### Point defects in crystals that contain silicon and their distance to the site's neighbours, density of states near the Fermi level and change in volume per atom

This table covers 14 point defects in crystals that contain silicon. For each, it gives the distance to the site's neighbours, density of states near the Fermi level and change in volume per atom. We calculated them with PBEsol in VASP 6.6.1.

| crystal | crystal structure | defect | mean distance to neighbours (Å) | DOS within 0.4 eV of the Fermi level (states/eV per atom) | change in volume (%) |
|---|---|---|---|---|---|
| Si2C | P-3m1 | Sn-doped, cell of 24 atoms | 2.94 | 0.19 | 18.1 |
| Ti3NbSi2Ge2 | Pmmm | 12.5% Sb | 2.94 | 0.59 | 2.3 |
| Ti5Si3 | P6_3/mcm | Ge-doped, cell of 32 atoms | 2.72 | 0.69 | 0.3 |
| TiTaSi4 | F222 | 25% Sc | 2.71 | 0.28 | 1.2 |
| W3MoSi8 | P2/m | 6.25% As | 2.65 | 0.18 | 1.0 |
| Hf2V2SiGe | P4mm | Mo-doped, cell of 24 atoms | 2.59 | 0.44 | 0.6 |
| PdPtSi2 | Pmn2_1 | 25% Co | 2.57 | 0.26 | -2.8 |
| SiSn | R-3m | 12.5% Al | 2.56 | 0.23 | -3.3 |
| Cr3Si | Pm-3n | 25% As | 2.52 | 0.71 | 1.0 |
| Pt2Si | I4/mmm | Zn-doped, cell of 24 atoms | 2.51 | 0.27 | -0.1 |
| Si4SnC | P3m1 | O-doped, −1.6% biaxial strain in the (0001) plane, cell of 24 atoms | 2.49 | 0.23 | -0.8 |
| Si2Ge3Pb | Cm | 25% Al | 2.47 | 0.19 | 1.1 |
| TaSiC2 | P3m1 | 12.5% As | 2.35 | 0.30 | 6.2 |
| Si3GeC2 | I-4m2 | Sb-doped, cell of 30 atoms | 2.19 | 0.24 | 3.6 |

In this table, the density of states near the Fermi level of Cr3Si with 25% As is the highest, at 0.71 states/eV per atom. That of W3MoSi8 with 6.25% As is the lowest, at 0.18 states/eV per atom. There is no clear trend between the distance to the site's neighbours and the density of states near the Fermi level among these crystals. Ge-doped Ti5Si3 and TiTaSi4 with 25% Sc have nearly the same distance to the site's neighbours, 2.72 Å and 2.71 Å. Their density of states near the Fermi level differs clearly: 0.69 states/eV per atom against 0.28 states/eV per atom. The 3 crystals that contain titanium have a mean density of states near the Fermi level of 0.52 states/eV per atom. The others have a mean of 0.29 states/eV per atom.